For 11 crystals of space group Pm-3m that contain iodine, the effective hole mass, transverse speed of sound, density and formation energy were computed with PBEsol. The program used was VASP. The table summarises the results.

| crystal | hole mass (mₑ) | transverse speed of sound (km/s) | density (g/cm³) | formation energy (eV/atom) |
|---|---|---|---|---|
| K4H3I | 3.94 | 2.08 | 1.869 | −0.43 |
| Na4IF3 | 1.41 | 2.33 | 2.892 | −2.04 |
| K4IF3 | 1.34 | 2.05 | 2.512 | −2.17 |
| Na4H3I | 1.29 | 2.43 | 2.070 | −0.30 |
| Li4HI3 | 1.21 | 2.08 | 3.666 | −0.98 |
| K4I3Cl | 1.04 | 1.51 | 2.928 | −1.68 |
| Rb4IF3 | 1.02 | 1.63 | 3.360 | −2.16 |
| Cs3NaI4 | 1.02 | 1.13 | 3.720 | −1.56 |
| K3NaI4 | 0.92 | 1.41 | 3.291 | −1.55 |
| K3LiI4 | 0.89 | 1.43 | 3.304 | −1.49 |
| Li4I3Br | 0.81 | 1.93 | 4.155 | −1.43 |

In most cases, a crystal whose transverse speed of sound is higher also has an effective hole mass that is larger. The tendency does not hold for every pair. Compare Li4I3Br and Cs3NaI4: Li4I3Br has the higher transverse speed of sound (1.93 km/s against 1.13 km/s), while its effective hole mass is smaller (0.81 mₑ against 1.02 mₑ).

A further exception concerns Na4H3I and K4H3I: Na4H3I has the higher transverse speed of sound (2.43 km/s against 2.08 km/s), yet its effective hole mass is smaller than that of K4H3I (1.29 mₑ against 3.94 mₑ). In the series Na4IF3 2.33 km/s, K4IF3 2.05 km/s, Rb4IF3 1.63 km/s, a single element is replaced by the next one down its group, and each replacement lowers the transverse speed of sound. Among these crystals, the transverse speed of sound is highest for Na4H3I and lowest for Cs3NaI4, with values of 2.43 km/s and 1.13 km/s respectively. For K4H3I the transverse speed of sound is 2.08 km/s and for K4IF3 it is 2.05 km/s, almost the same value. The effective hole mass, on the other hand, is 3.94 mₑ for K4H3I and 1.34 mₑ for K4IF3.